# Table of density, mean nearest-neighbour distance and minimum direct gap for crystals that contain boron

PBEsol calculations in VASP 6.6.1 gave the density, mean nearest-neighbour distance and minimum direct gap listed here for 9 crystals that contain boron.

| crystal | density (g/cm³) | mean nearest-neighbour distance (Å) | minimum direct gap (eV) |
|---|---|---|---|
| FeB2 (Pnma) | 6.09 | 1.83 | 0.6 |
| ScInBN3 (P3m1) | 6.06 | 2.09 | 1.5 |
| AlGa2BAs4 (Cm) | 4.89 | 2.27 | 0.6 |
| AlInB2P4 (Amm2) | 3.59 | 2.13 | 0.3 |
| Ca2VBO6 (R3) | 3.47 | 1.69 | 2.9 |
| Al3B3AsN5 (Cm) | 3.41 | 1.64 | 1.1 |
| Al3BN4 (P3m1) | 3.27 | 1.76 | 4.3 |
| Al2B2PN3 (P3m1) | 3.14 | 1.70 | 1.2 |
| Al2B3N5 (Cm) | 2.96 | 1.56 | 3.0 |

In density, the table spanned 2.96 g/cm³ (Al2B3N5) to 6.09 g/cm³ (FeB2). In most pairs of crystals, the one with the higher density also had the larger mean nearest-neighbour distance.

Against this tendency, FeB2 had a higher density than AlGa2BAs4 (6.09 g/cm³ and 4.89 g/cm³) but a smaller mean nearest-neighbour distance (1.83 Å and 2.27 Å). Of the crystals listed, 6 contain aluminium. Their mean density was 3.54 g/cm³, that of the others 5.21 g/cm³.